Calculated density of states near the Fermi level, degree of spin polarisation near the Fermi level and maximum atomic spin moment of crystals that contain nitrogen

This table gives the density of states near the Fermi level, degree of spin polarisation near the Fermi level and maximum atomic spin moment of 10 crystals that contain nitrogen. The values come from PBE calculations run in VASP. Calculations of this kind do not show whether all of these crystals can be made. Some of them exist only on paper.

```
crystal	structure	DOS within 0.2 eV of the Fermi level (states/eV per atom)	degree of spin polarisation (%)	max. spin moment of an atom (μB)
Hf3CrN4	Pm-3m	0.31	14	3.026
ZrNbCrN3	I4mm	0.39	3	2.516
ZrCrCN	R3m	0.49	53	2.364
VPbAsN	P3m1	0.51	14	1.135
Ti2Mo2CN3	P3m1	0.54	21	0.463
AlFe6PN2	I-42m	0.65	12	1.711
Mn2Ni3Pd3N2	P4mm	0.66	42	4.188
Ti3CrN4	P-6m2	0.70	36	0.638
Mn3NiN	Pm-3m	0.79	0	2.747
Mn3InN	Pm-3m	0.92	21	1.225
```

The largest value of the density of states near the Fermi level is 0.92 states/eV per atom, for Mn3InN. The smallest is 0.31 states/eV per atom, for Hf3CrN4. No clear link between the density of states near the Fermi level and the maximum atomic spin moment appears in these data.